The electron affinity, band gap and ionisation energy of films that contain potassium, calculated

This table holds electron affinity, band gap and ionisation energy of 13 films that contain potassium, all worked out by calculation in GPAW with HSE06@PBE. Geometries come from an earlier relaxation with PBE.

| crystal | crystal structure | film | electron affinity (eV) | band gap (eV) | ionisation energy (eV) |
|---|---|---|---|---|---|
| K3P(0001) | P6_3/mmc | 15.2 Å | 1.75 | 0.8 | 2.55 |
| K2NaAlAs2(010) | Ibam | 7.6 Å | 1.18 | 1.2 | 2.34 |
| KBiS2(11-20) | R-3m | 6.2 Å | 3.24 | 1.4 | 4.68 |
| K3GaP2(110) | C2/c | 7.3 Å | 2.18 | 1.8 | 3.99 |
| CsKTe3(110) | Cmc2_1 | 6.9 Å | 2.95 | 1.8 | 4.77 |
| KSbS2(001) | C2/c | 14.8 Å | 3.10 | 2.1 | 5.21 |
| K4Na2Te3(110) | – | 8 Å, K at the surface | 1.60 | 2.5 | 4.06 |
| K2PtF6(10-10) | P-3m1 | 5.1 Å | 2.58 | 4.6 | 7.15 |
| KNaCl2(11-20) | R-3m | 4.3 Å | 1.44 | 5.8 | 7.26 |
| RbKCl2(110) | P4/mmm | 16.4 Å | 1.07 | 6.0 | 7.09 |
| CsKF2(110) | P4/mmm | 8.8 Å | 0.69 | 6.2 | 6.91 |
| KClO3(100) | Pnma | 13.8 Å | 0.72 | 6.9 | 7.63 |
| KF(001) | rock salt | 16.3 Å | 0.68 | 7.1 | 7.79 |

- A larger band gap tends to go with a smaller electron affinity, though not in every case.
- K2PtF6(10-10) goes against this. Its band gap is larger than that of K2NaAlAs2(010) (4.6 eV against 1.2 eV), yet its electron affinity is larger (2.58 eV against 1.18 eV).
- KSbS2(001) and K3P(0001) give one more counter-example. With the larger band gap of the two, 2.1 eV against 0.8 eV, KSbS2(001) still has the larger electron affinity: 3.10 eV against 1.75 eV.
- The smallest electron affinity is that of KF(001), 0.68 eV. The largest is that of KBiS2(11-20), 3.24 eV.
- The 3 crystals that contain chlorine have a mean electron affinity of 1.08 eV. The others average 2.00 eV.